We calculated the mean nearest-neighbour distance and density of 13 crystals that contain aluminium with PET-OMat-S, using UPET. The results are collected in the table. Unlike the other columns, the mean atomic mass is taken from the formula, not from the calculations.

| crystal | mean nearest-neighbour distance (Å) | mean atomic mass (u) | density (g/cm³) |
|---|---|---|---|
| CaAlIn (P-4m2) | 3.027 | 60.6 | 4.087 |
| ScAlBi2 (R3m) | 2.821 | 122.5 | 5.644 |
| Hf4AlGe (I422) | 2.793 | 135.6 | 11.373 |
| TiAlIn4As5P (Cm) | 2.560 | 78.3 | 4.774 |
| TiAlCo (P3m1) | 2.509 | 44.6 | 5.219 |
| Sc2AlBP4 (Cm) | 2.227 | 31.4 | 2.708 |
| AlMoB (Cmcm) | 2.164 | 44.6 | 6.313 |
| Al2AsN (P-4m2) | 2.102 | 35.7 | 3.708 |
| La2AlCoO6 (P4/mmm) | 2.058 | 46.0 | 6.881 |
| Al5GaP2N4 (P31m) | 1.985 | 26.9 | 3.250 |
| ScAlSb2O6 (C2/m) | 1.970 | 41.1 | 5.307 |
| InAlN2 (Pmn2_1) | 1.961 | 42.5 | 5.395 |
| AlBPN (Pmc2_1) | 1.781 | 20.7 | 2.938 |

There is a tendency for the density to be higher when the mean atomic mass is higher. Compare CaAlIn with InAlN2. The mean atomic mass of CaAlIn is higher (60.6 u against 42.5 u), while its density is lower (4.087 g/cm³ against 5.395 g/cm³), contrary to the tendency. Although the atoms of CaAlIn are heavier than those of InAlN2, CaAlIn is the less dense crystal. This is explained by the space its atoms occupy: the volume per atom is 24.632 Å³ for CaAlIn and 13.066 Å³ for InAlN2. Since density is mean atomic mass over volume per atom, the larger volume outweighs the heavier atoms. The mean density is 3.417 g/cm³ for the 4 crystals that contain phosphorus and 5.992 g/cm³ for all others. No crystal in the table exceeds the density of Hf4AlGe, which is 11.373 g/cm³, and none falls below that of Sc2AlBP4, which is 2.708 g/cm³.